Crystals of space group P-6m2 and their calculated mean nearest-neighbour distance and density

Listed below are the mean nearest-neighbour distance and density of 11 crystals of space group P-6m2. The numbers come from calculations with r2SCAN+rVV10 as the method and VASP as the code. Mean atomic masses were worked out from the formulas and do not depend on the method of calculation.

| crystal | mean nearest-neighbour distance (Å) | density (g/cm³) | mean atomic mass (u) |
|---|---|---|---|
| WMoTe4 | 2.7224 | 8.5 | 132 |
| NbReTe4 | 2.7491 | 8.2 | 132 |
| ScIn2Bi2As | 2.7401 | 6.1 | 128 |
| CdPbSe2 | 2.7000 | 5.7 | 119 |
| Mo3SnTe8 | 2.8136 | 7.3 | 119 |
| HgPbS2 | 2.5780 | 6.1 | 118 |
| TaW2N3 | 2.1941 | 15.8 | 98 |
| Mo3SnSe8 | 2.5829 | 6.5 | 87 |
| GaSe | 2.4454 | 5.0 | 74 |
| VSnSe2S2 | 2.5581 | 5.2 | 65 |
| Mo3SnS8 | 2.4499 | 4.8 | 55 |

In the mean nearest-neighbour distance column, the top value is found for Mo3SnTe8 and the bottom value for TaW2N3, 2.8136 Å and 2.1941 Å respectively. The mean nearest-neighbour distance and the mean atomic mass move mostly in the same direction: a larger mean nearest-neighbour distance usually goes with a higher mean atomic mass.

Mo3SnTe8 and WMoTe4 go against this tendency: Mo3SnTe8 has the larger mean nearest-neighbour distance (2.8136 Å against 2.7224 Å), yet its mean atomic mass is lower, 119 u against 132 u. The series Mo3SnS8 2.4499 Å, Mo3SnSe8 2.5829 Å, Mo3SnTe8 2.8136 Å replaces one element by the next one down its group at each step, and the mean nearest-neighbour distance increases every time.